The table below gives electron affinity, band gap and ionisation energy for 11 films that contain oxygen, calculated with r2SCAN+D4 using VASP. Before these calculations, all structures had been relaxed with PBEsol.

```
crystal         crystal structure    film  electron affinity (eV)  band gap (eV)  ionisation energy (eV)
Mg2ZnO3(10-10)              P-3m1  10.4 Å                   3.672           0.35                   4.025
CdO(11-20)               wurtzite   7.3 Å                   5.119           1.02                   6.136
Bi2SeO2(101)               I4/mmm  11.1 Å                   2.996           1.75                   4.745
In2O3(0001)                  R-3c   9.7 Å                   4.815           1.96                   6.777
TeO2(101)                P4_32_12   8.1 Å                   3.616           2.66                   6.276
LiGaO2(11-20)                R-3m   8.7 Å                   3.064           3.17                   6.238
CdBiBrO2(010)              P2_1/m   8.4 Å                   3.234           3.32                   6.555
LiAlO2(11-20)                R-3m   7.0 Å                   1.996           3.89                   5.889
SiO2(001)                P4_32_12   5.3 Å                   4.056           3.99                   8.049
Al2O3(0001)                  R-3c   8.7 Å                   1.330           5.68                   7.007
BeO(11-20)               wurtzite  10.8 Å                   0.860           6.85                   7.711
```

Across the table, a higher ionisation energy tends to go with a larger band gap. In2O3(0001) and LiAlO2(11-20) are an example where the tendency fails: the ionisation energy of In2O3(0001) is higher (6.777 eV against 5.889 eV), and still its band gap, 1.96 eV, is smaller than the 3.89 eV found for LiAlO2(11-20). The band gap ranges from 0.35 eV for Mg2ZnO3(10-10) to 6.85 eV for BeO(11-20).